For 13 crystals of three elements, the table gives the effective hole mass and minimum direct gap. The calculations used PBE as implemented in Quantum ESPRESSO. The mean atomic mass needs no calculation. It follows from the formula.

```
crystal          structure  hole mass (mₑ)  mean atomic mass (u)  minimum direct gap (eV)
Sc4In3N7               R3m           0.428                 44.45                     1.40
MgZn4O5              I-4m2           0.612                 36.58                     1.05
HfSi3C4               P3m1           0.411                 38.85                     0.96
LiAgH2              Pmn2_1           0.392                 29.21                     2.01
CsCu3S2              P-3m1           0.718                 64.61                     1.83
Y2InN3              I4/mmm           0.369                 55.78                     0.85
Ga3InN4                 Cm           0.298                 47.50                     0.86
Si7GeC8                R3m           0.617                 22.83                     3.01
ScGa3O6              P-3m1           0.713                 35.01                     2.19
ScBiO3                 R3m           1.696                 60.39                     3.45
TlPbI3    cubic perovskite           0.141                158.46                     1.42
K2WO4               spinel           3.317                 46.58                     4.93
Al8As7P                 Pm           0.239                 48.21                     1.46
```

In general, a larger effective hole mass goes with a larger minimum direct gap, with some exceptions. For HfSi3C4 and Al8As7P the order is not as expected. HfSi3C4 has a larger effective hole mass (0.411 mₑ against 0.239 mₑ) and a smaller minimum direct gap (0.96 eV against 1.46 eV). MgZn4O5 and LiAgH2 likewise depart from the trend. Of the two, MgZn4O5 has the larger effective hole mass (0.612 mₑ and 0.392 mₑ). The minimum direct gap of MgZn4O5 (1.05 eV) is nonetheless smaller than that of LiAgH2 (2.01 eV). At 3.317 mₑ, the effective hole mass of K2WO4 is the largest in the set. The effective hole mass of TlPbI3 is the smallest, at 0.141 mₑ.